Below are the formation energy and volume per atom of 6 crystals that contain aluminium. None of these numbers are measured. They come from PET-OMat-S calculations done in UPET 0.3.1. Unlike the other columns, the mean atomic mass does not depend on the calculations. It is given by the formula.

```
crystal             mean atomic mass (u)  formation energy (eV/atom)  volume per atom (Å³)
Al3AgSn (Cm)                       61.51                        0.08                 19.24
Al4CoNi3 (Im-3m)                   42.87                       -0.63                 11.94
AlNi (WC type)                     42.84                       -0.46                 12.50
Al3Co2 (C2/m)                      39.76                       -0.37                 13.35
Mn2Al6Cu3Re (C2/m)                 54.05                       -0.22                 13.56
YSc2AlN4 (P1)                      32.73                       -1.60                 11.94
```

If you compare volumes per atom and formation energies, the crystals with the larger volumes per atom mostly also have the higher formation energies.